### The elastic constant C13, elastic constant C11 and density of states near the Fermi level of some crystals of space group I4/mmm

For 11 crystals of space group I4/mmm, we worked out the elastic constant C13, elastic constant C11 and density of states near the Fermi level. The method was PBEsol, and the program was VASP 6.6.1. The table shows the values. The mean atomic mass is not a calculated result. It follows from the formula.

| crystal | C13 (GPa) | C11 (GPa) | DOS within 0.2 eV of the Fermi level (states/eV per atom) | mean atomic mass (u) |
|---|---|---|---|---|
| Mg | 35.2 | 31.50 | 0.43 | 24.30 |
| KCu2Se2 | 31.8 | 72.23 | 0.51 | 64.83 |
| YAg2 | 68.8 | 105.51 | 0.41 | 101.55 |
| MgAu2 | 109.2 | 111.93 | 0.31 | 139.41 |
| SrAg2Ge2 | 58.0 | 127.94 | 0.30 | 89.72 |
| CaPd2P2 | 105.1 | 197.97 | 0.36 | 62.97 |
| NbGe2 | 79.2 | 249.78 | 0.30 | 79.39 |
| LaNi2P2 | 96.7 | 268.11 | 0.36 | 63.65 |
| TaSi2 | 109.0 | 287.72 | 0.27 | 79.04 |
| Zr2TiC3 | 106.5 | 464.04 | 0.14 | 44.39 |
| TiTa2W2C5 | 146.9 | 600.98 | 0.37 | 83.75 |

The elastic constant C13 and the elastic constant C11 tend to rise together. A crystal with a higher elastic constant C13 usually has a higher elastic constant C11 too. An exception is MgAu2. Its elastic constant C13 is higher than that of LaNi2P2, at 109.2 GPa against 96.7 GPa. Its elastic constant C11 is lower, though, at 111.93 GPa against 268.11 GPa. The highest elastic constant C11 belongs to TiTa2W2C5, with 600.98 GPa. The lowest elastic constant C11 belongs to Mg, with 31.50 GPa.